Calculated surface energy and density of states near the Fermi level of films with (110) faces that contain ruthenium

Please find below the surface energy and density of states near the Fermi level of 11 films with (110) faces that contain ruthenium, which I calculated with r2SCAN in the unnamed code.

| crystal | crystal structure | film | surface energy (J/m²) | DOS within 0.2 eV of the Fermi level (states/eV per atom) |
|---|---|---|---|---|
| RuOsB4(110) | Pmm2 | 4.9 Å | 2.272 | 0.377 |
| Al3NiRu(110) | I4mm | 8.6 Å | 1.720 | 0.399 |
| IrRuSi2(110) | P4/mmm | 14.8 Å | 0.573 | 0.425 |
| Al2NiRu(110) | P4/mmm | 8.4 Å | 2.132 | 0.470 |
| IrRuSiGe(110) | P4mm | 6.2 Å | 1.335 | 0.564 |
| RuO2(110) | Pa-3 | 6.8 Å | 1.893 | 0.568 |
| Al2CoRu(110) | P4/mmm | 10.3 Å | 2.440 | 0.664 |
| Al5CoRu4(110) | P4/mmm | 8.3 Å | 2.439 | 0.878 |
| Ru2Mo(110) | C2/m | 7.8 Å | 3.104 | 0.929 |
| VRu(110) | CsCl type | 4.2 Å | 2.434 | 0.983 |
| Ru(110) | fcc | 16.0 Å | 2.911 | 1.099 |

Crystals with a higher density of states near the Fermi level tend, on the whole, to have a higher surface energy as well. For IrRuSiGe(110) and RuOsB4(110) the tendency is reversed. The density of states near the Fermi level is 0.564 states/eV per atom for IrRuSiGe(110) and 0.377 states/eV per atom for RuOsB4(110), while the surface energy is 1.335 J/m² and 2.272 J/m², so that the surface energy of IrRuSiGe(110) is lower despite its higher density of states near the Fermi level.